For 7 crystals of space group Cmmm that contain oxygen, we collect here the band gaps as obtained from HSE06 calculations carried out in VASP. The structures used here had previously been relaxed with PBE. Note that the mean atomic mass is determined by the composition, not by the calculations.

```
crystal    mean atomic mass (u)  band gap (eV)
Mg3ZnO4                    25.3          4.948
VGaO4                      30.8          1.721
VAlO4                      23.7          1.482
YTaO4                      55.6          4.169
TaBiO4                     75.7          2.972
La2ScTaO7                  56.0          4.280
Ca2I2O                     70.0          2.804
```

At one end of the range stands Mg3ZnO4, with a band gap of 4.948 eV, and at the other VAlO4, with 1.482 eV. For these crystals, the mean atomic mass and the band gap appear to vary independently of one another.